Band gap, volume per atom, density and formation energy of crystals that contain zinc

The table below lists the band gap, volume per atom, density and formation energy of 11 crystals that contain zinc, calculated with mBEEF in VASP 6.6.1.

```
crystal             band gap (eV)  volume per atom (Å³)  density (g/cm³)  formation energy (eV/atom)
Zn2Al3 (P-3m1)               0.00                 17.14              4.1                      0.1397
ZnGeSb2 (I-42d)              0.00                 28.52              5.6                     -0.0350
MgZnSi2Sb2As2 (C2)           0.91                 25.49              4.4                     -0.1469
ZnGeP2 (I-42d)               1.76                 19.97              4.2                     -0.2465
ZnAl2Te4 (P-42m)             2.12                 31.08              4.8                     -0.5591
ZnGeO3 (R3c)                 2.25                  9.58              6.5                     -1.6757
CdZnS2 (I-42d)               2.28                 22.60              4.4                     -0.8168
ZnAlPS (R3m)                 2.87                 20.17              3.2                     -0.8424
MgZnS2 (I-42d)               3.69                 21.38              3.0                     -1.2572
ZnBeS2 (I-42d)               3.95                 16.97              3.4                     -1.0278
ZnSiO3 (R3c)                 4.55                  8.41              5.6                     -2.2122
```

In general, a higher formation energy is accompanied by a smaller band gap. An exception is ZnAlPS: its formation energy (-0.8424 eV/atom) is higher than that of ZnGeO3 (-1.6757 eV/atom), yet its band gap (2.87 eV) is larger than that of ZnGeO3 (2.25 eV). The formation energy is highest for Zn2Al3 (0.1397 eV/atom) and lowest for ZnSiO3 (-2.2122 eV/atom).